# Calculated minimum optical phonon frequency and bulk modulus for crystals of two elements

The table lists minimum optical phonon frequency and bulk modulus for 13 crystals of two elements, calculated with PBEsol in Quantum ESPRESSO.

```
crystal   structure  min. optical phonon at Γ (cm⁻¹)  bulk modulus (GPa)
FeTe2          Pnnm                           114.87              112.04
GeO2         rutile                           148.23              228.79
WSi2         P6_222                           155.02              236.25
LaPd3    Cu3Au type                           103.50              131.59
LiGa3    Cu3Au type                            96.42               56.30
HgS        wurtzite                            23.88               59.69
V3Au          Pm-3n                            85.87              211.78
Au2S          Pn-3m                            16.76               81.59
ZrN       NiAs type                           179.68              264.57
Ni3Pb    Cu3Au type                           114.38              171.58
BaGe           Cmcm                            70.97               33.40
LiPt        WC type                           202.69              129.83
K3Bi       P6_3/mmc                            26.65               11.58
```

In general, where the minimum optical phonon frequency is higher, the bulk modulus is higher too. Compare FeTe2 (minimum optical phonon frequency 114.87 cm⁻¹, bulk modulus 112.04 GPa) with V3Au (minimum optical phonon frequency 85.87 cm⁻¹, bulk modulus 211.78 GPa). Here the crystal with the higher minimum optical phonon frequency has the lower bulk modulus. Minimum optical phonon frequency ranges from 16.76 cm⁻¹ for Au2S to 202.69 cm⁻¹ for LiPt.